For 14 films with (110) faces, the table gives mean nearest-neighbour distance, ionisation energy and minimum direct gap. Everything in it was computed with PBEsol in VASP.

| crystal | crystal structure | film | mean nearest-neighbour distance (Å) | ionisation energy (eV) | minimum direct gap (eV) |
|---|---|---|---|---|---|
| SnSe(110) | – | 8 Å, Se at the surface | 2.77 | 4.555 | 0.66 |
| MgO(110) | rock salt | 8.9 Å | 2.03 | 4.689 | 2.07 |
| Mg4ZnO5(110) | I4/mmm | 6.3 Å | 2.10 | 4.859 | 3.00 |
| BAs(110) | zinc blende | 8.5 Å | 2.03 | 5.194 | 1.24 |
| AlAs(110) | zinc blende | 10.1 Å | 2.44 | 5.356 | 1.23 |
| AlInP2(110) | I-42d | 8.0 Å | 2.39 | 5.551 | 1.72 |
| TiSnSe4(110) | Imma | 5.2 Å | 2.48 | 5.588 | 0.61 |
| ZnS(110) | zinc blende | 5.7 Å | 2.27 | 5.985 | 2.48 |
| CdS(110) | zinc blende | 12.5 Å | 2.48 | 5.986 | 1.47 |
| BN(110) | zinc blende | 5.1 Å | 1.48 | 6.525 | 3.24 |
| ZrO2(110) | I4_1/amd | 5.7 Å | 1.96 | 6.705 | 3.91 |
| K2PtCl6(110) | Fm-3m | 3.4 Å | 2.50 | 6.756 | 2.27 |
| Si2N2O(110) | Cmc2_1 | 14.1 Å | 1.66 | 6.763 | 3.93 |
| SiO2(110) | rutile | 14.8 Å | 1.74 | 7.921 | 3.86 |

The mean nearest-neighbour distance ranges from 1.48 Å for BN(110) up to 2.77 Å for SnSe(110). There is a general tendency for the minimum direct gap to be smaller where the mean nearest-neighbour distance is larger, with some exceptions. One exception is K2PtCl6(110) compared with BAs(110): the mean nearest-neighbour distance of K2PtCl6(110) is larger (2.50 Å against 2.03 Å), but its minimum direct gap is larger, at 2.27 eV against 1.24 eV. With 2.48 Å and 2.50 Å, TiSnSe4(110) and K2PtCl6(110) are almost level in mean nearest-neighbour distance. Their minimum direct gap is another matter: 0.61 eV against 2.27 eV.